For 11 crystals that contain oxygen, the effective electron mass and minimum direct gap were calculated with AM05 using SIESTA 5.4.2, and the results are given below. The crystal structures were relaxed beforehand with a different method, PBE. The column for mean atomic mass is derived from the formula alone.

```
crystal            mean atomic mass (u)  electron mass (mₑ)  minimum direct gap (eV)
In2CdO4 (spinel)                     58               0.143                    0.937
GaInO3 (Cm)                          47               0.153                    0.983
Zn3GeO4 (P3m1)                       42               0.251                    1.079
K2NbSbO6 (Fm-3m)                     39               0.329                    1.780
BiAsO4 (I4_1/a)                      58               0.549                    2.737
Sr3Ti2O7 (I4/mmm)                    39               0.584                    2.138
Si2CO6 (C222)                        18               0.584                    5.924
ZrSi2O6 (C222)                       27               0.762                    5.292
Zr3HfO8 (P-4m2)                      48               0.823                    3.983
LaLuO3 (P-3m1)                       72               1.681                    3.193
HfSiO4 (Ima2)                        45               2.215                    4.996
```

Of all entries, HfSiO4 has the largest effective electron mass, 2.215 mₑ, and In2CdO4 the smallest, 0.143 mₑ. Most crystals with a larger minimum direct gap also show a larger effective electron mass, although the pattern is not strict. Against this tendency, Si2CO6 combines a larger minimum direct gap than LaLuO3 (5.924 eV against 3.193 eV) with an effective electron mass that is smaller (0.584 mₑ against 1.681 mₑ). Averaged over the 3 crystals that contain silicon, the effective electron mass is 1.187 mₑ, compared with 0.564 mₑ for the rest.